# Density and shortest interatomic distance in crystals that contain nitrogen

We calculated the density and shortest interatomic distance of 13 crystals that contain nitrogen. The method was PBEsol. The program was the unnamed code. The results are collected in the table below. The mean atomic mass is not a calculated result. It follows directly from the chemical formula.

| crystal | density (g/cm³) | mean atomic mass (u) | shortest distance (Å) |
|---|---|---|---|
| Si3N4 (P6_3/m) | 3.18 | 20 | 1.73 |
| Si3N4 (Fd-3m) | 4.01 | 20 | 1.78 |
| AlN (P4_2/mnm) | 3.12 | 20 | 1.87 |
| VN (P-6m2) | 6.47 | 32 | 2.04 |
| VN (zinc blende) | 5.12 | 32 | 1.90 |
| Ti4AlN3 (P6_3/mmc) | 4.89 | 33 | 2.05 |
| ZnNi3N (Pm-3m) | 8.31 | 51 | 1.85 |
| ZrN (rock salt) | 7.41 | 53 | 2.28 |
| NbN (rock salt) | 8.45 | 53 | 2.19 |
| MoN (P-6m2) | 9.22 | 55 | 2.17 |
| YTaN3 (R3c) | 8.22 | 62 | 2.00 |
| LaN (rock salt) | 7.02 | 76 | 2.62 |
| TaN (P-6m2) | 15.23 | 97 | 2.22 |

The shortest interatomic distance and the mean atomic mass tend to move together. Where the shortest interatomic distance is larger, the mean atomic mass is usually higher too. A few crystals may not follow this. Be careful with this trend. For VN (P-6m2), the shortest interatomic distance is 2.04 Å and the mean atomic mass is 32 u. For ZnNi3N, the shortest interatomic distance is 1.85 Å and the mean atomic mass is 51 u. Here the larger shortest interatomic distance comes with a mean atomic mass that is lower. Look at NbN and TaN. They nearly share the same shortest interatomic distance: 2.19 Å against 2.22 Å. But the mean atomic mass of NbN is 53 u, while that of TaN is 97 u.